### Computed longitudinal speed of sound, transverse speed of sound, bulk modulus and mean nearest-neighbour distance of crystals that contain silicon

Using UPET 0.3.1 and PET-MAD-S 1.6, we determined the longitudinal speed of sound, transverse speed of sound, bulk modulus and mean nearest-neighbour distance of 7 crystals that contain silicon. The table summarizes these results.

\begin{tabular}{lrrrrr}
\hline
crystal & structure & longitudinal speed of sound (km/s) & transverse speed of sound (km/s) & bulk modulus (GPa) & mean nearest-neighbour distance (Å) \\
\hline
Si3N4 & P6\_3/m & 11.182 & 6.19 & 236.9 & 1.732 \\
ZrSi3GeSnN8 & R3m & 8.681 & 5.01 & 231.8 & 1.910 \\
HfTiWMoSi4 & Pmm2 & 5.395 & 2.84 & 152.7 & 2.606 \\
TiVSi4 & Amm2 & 7.882 & 4.74 & 140.6 & 2.456 \\
Zr4Si7Ge & Cm & 6.691 & 4.13 & 113.9 & 2.581 \\
Si5Ge4PbC2 & Cm & 5.803 & 3.35 & 91.8 & 2.135 \\
Si3Ge3P8 & C2 & 5.835 & 3.31 & 65.0 & 2.283 \\
\hline
\end{tabular}

Across the table, the mean nearest-neighbour distance mostly decreased where the transverse speed of sound increased. The comparison of TiVSi4 with Si5Ge4PbC2 ran counter to this: a transverse speed of sound of 4.74 km/s against 3.35 km/s came with a mean nearest-neighbour distance of 2.456 Å against 2.135 Å, so the mean nearest-neighbour distance of TiVSi4 was larger.